Calculated lattice parameter a and band gap of crystals of space group R3 that contain oxygen

This table gives calculated values of lattice parameter a and band gap for 18 crystals of space group R3 that contain oxygen. The calculations were done with LDA in CP2K. The mean atomic mass is fixed by the formula alone, so it does not depend on the calculations.

| crystal | a (Å) | mean atomic mass (u) | band gap (eV) |
|---|---|---|---|
| Sc2AlGaO6 | 5.08 | 28.26 | 4.88 |
| Sc3GaO6 | 5.20 | 30.06 | 4.31 |
| AlGaO3 | 4.91 | 28.94 | 3.97 |
| Mg2TiSiO6 | 4.90 | 22.06 | 3.50 |
| Ti2ZnCdO6 | 5.12 | 36.95 | 3.09 |
| CaMgSn2O6 | 5.37 | 39.78 | 2.87 |
| ScGa2InO6 | 5.19 | 39.52 | 2.84 |
| MgCdGe2O6 | 5.01 | 37.80 | 2.61 |
| YGa2InO6 | 5.32 | 43.92 | 2.43 |
| Na2TiMoO6 | 5.34 | 28.58 | 1.78 |
| Ti2CdSnO6 | 5.22 | 42.28 | 1.33 |
| Al2SnPbO6 | 5.21 | 47.59 | 1.20 |
| ZrMn2SnO6 | 5.29 | 41.58 | 1.10 |
| CdCo2SnO6 | 5.06 | 44.50 | 0.54 |
| Ni3SO6 | 4.82 | 30.41 | 0.25 |
| Ag2BiAsO6 | 5.45 | 59.56 | 0.00 |
| Ag2BiPO6 | 5.37 | 55.17 | 0.00 |
| Ag2BiSbO6 | 5.61 | 64.25 | 0.00 |

There is a tendency here: the larger the lattice parameter a, the higher the mean atomic mass. It does not hold for every pair. Compared with CdCo2SnO6, Na2TiMoO6 has the larger lattice parameter a (5.34 Å against 5.06 Å), yet its mean atomic mass of 28.58 u is lower than the 44.50 u of CdCo2SnO6. Na2TiMoO6 and Ag2BiPO6 have nearly the same lattice parameter a (5.34 Å and 5.37 Å), but their mean atomic mass differs clearly: 28.58 u against 55.17 u.